The distance to the site's neighbours and change in volume per atom of 12 tin-doped crystals that contain oxygen are shown below. They were computed with LAMMPS at the rigid-ion Morse level.

```
crystal     crystal structure                      defect  mean distance to neighbours (Å)  change in volume (%)
MgSiO3                    R32  Sn-doped, cell of 40 atoms                             2.02                  3.55
SiO2                   P3_221  Sn-doped, cell of 27 atoms                             1.91                  7.18
BaZrO3       cubic perovskite  Sn-doped, cell of 40 atoms                             2.07                 -0.62
Zn2SiO4                 I-42d  Sn-doped, cell of 28 atoms                             1.91                  4.05
Sc2Ge2O7                 C2/m  Sn-doped, cell of 33 atoms                             1.91                  2.46
BaAl2Si2O8                P-3  Sn-doped, cell of 39 atoms                             1.89                  3.14
TiO2                 P4_2/mnm  Sn-doped, cell of 24 atoms                             2.04                  1.78
TiZnO3                    R-3  Sn-doped, cell of 40 atoms                             2.02                  1.11
Mg2SiO4                spinel  Sn-doped, cell of 56 atoms                             1.91                  2.54
GeO2                 P4_2/mnm  Sn-doped, cell of 48 atoms                             2.01                  1.61
SiGeO4                   Cmmm  Sn-doped, cell of 24 atoms                             2.00                  3.36
Ba2SiO4                  Pnma  Sn-doped, cell of 28 atoms                             1.88                  4.79
```

Among these crystals, the distance to the site's neighbours is largest for Sn-doped BaZrO3 and smallest for Sn-doped Ba2SiO4. The values are 2.07 Å and 1.88 Å. Crystals with a larger change in volume per atom mostly have a smaller distance to the site's neighbours.

The tendency does not hold for Sn-doped MgSiO3 and Sn-doped Sc2Ge2O7. The change in volume per atom of Sn-doped MgSiO3 is larger: 3.55 % against 2.46 %. But its distance to the site's neighbours is larger: 2.02 Å against 1.91 Å. The table holds 7 crystals that contain silicon. The mean distance to the site's neighbours is 1.93 Å for these and 2.01 Å for the rest.